Gallium-doped crystals: calculated change in volume per atom and density of states near the Fermi level

For 7 gallium-doped crystals, the change in volume per atom and density of states near the Fermi level were obtained from PBEsol calculations in GPAW 26.7.0 and are collected in the following table.

```
crystal   crystal structure                      defect  change in volume (%)  DOS within 0.4 eV of the Fermi level (states/eV per atom)
LiZn3              P6_3/mmc  Ga-doped, cell of 24 atoms                  1.31                                                      0.221
Zn                      hcp  Ga-doped, cell of 36 atoms                  1.24                                                      0.194
SiC                    Imm2  Ga-doped, cell of 30 atoms                  1.05                                                      0.177
WSiGe                  C2/m  Ga-doped, cell of 36 atoms                  0.46                                                      0.207
Si5C                  P-6m2  Ga-doped, cell of 36 atoms                  0.10                                                      0.164
SiGe3Sn2               P3m1  Ga-doped, cell of 24 atoms                 -1.95                                                      0.149
Si2GeC               Pmn2_1  Ga-doped, cell of 32 atoms                 -2.11                                                      0.159
```

On the whole, crystals with a larger change in volume per atom are found to have a higher density of states near the Fermi level. This tendency does not hold for Ga-doped Zn and Ga-doped WSiGe. Although Ga-doped Zn has the larger change in volume per atom of the two (1.24 % against 0.46 %), its density of states near the Fermi level, 0.194 states/eV per atom, is lower than that of Ga-doped WSiGe, 0.207 states/eV per atom.